Table of densities of states near the Fermi level, crystals of space group P3m1

This table holds calculated densities of states near the Fermi level for 14 crystals of space group P3m1. The calculations used rev-vdW-DF2 as implemented in Quantum ESPRESSO. The column of mean atomic mass comes from the chemical formula alone.

| crystal | mean atomic mass (u) | DOS within 0.2 eV of the Fermi level (states/eV per atom) |
|---|---|---|
| Pt2Te2SeS | 126.1 | 0.305 |
| HfSnTe4 | 134.6 | 0.375 |
| AlBAs2 | 46.9 | 0.312 |
| SiPb4C3 | 111.6 | 0.312 |
| MoSnSe4 | 88.4 | 0.302 |
| SiSn4C3 | 67.4 | 0.316 |
| SiGe2C3 | 34.9 | 0.197 |
| Al2InBN4 | 29.5 | 0.137 |
| TaPtTe2Se2 | 131.5 | 0.503 |
| SiGe4C3 | 44.3 | 0.223 |
| PtWTe2S2 | 116.4 | 0.494 |
| HfMoTe3S | 114.9 | 0.343 |
| GeSnPb2C2 | 105.0 | 0.225 |
| SnPbSe3 | 112.6 | 0.250 |

TaPtTe2Se2 has the highest density of states near the Fermi level in the table (0.503 states/eV per atom), and Al2InBN4 has the lowest density of states near the Fermi level (0.137 states/eV per atom). A higher density of states near the Fermi level mostly goes with a higher mean atomic mass in this table.

SiSn4C3 has a higher density of states near the Fermi level than SnPbSe3 (0.316 states/eV per atom against 0.250 states/eV per atom). Its mean atomic mass is nevertheless lower: 67.4 u against 112.6 u. The density of states near the Fermi level of SiGe4C3 and of GeSnPb2C2 is almost equal, 0.223 states/eV per atom against 0.225 states/eV per atom. The mean atomic mass is not: 44.3 u against 105.0 u. Along SiGe4C3 0.223 states/eV per atom, SiSn4C3 0.316 states/eV per atom, SiPb4C3 0.312 states/eV per atom, one element moves down its group, and the density of states near the Fermi level goes up at some steps and down at others. The mean density of states near the Fermi level is 0.434 states/eV per atom among the 3 crystals that contain platinum and 0.272 states/eV per atom among the others.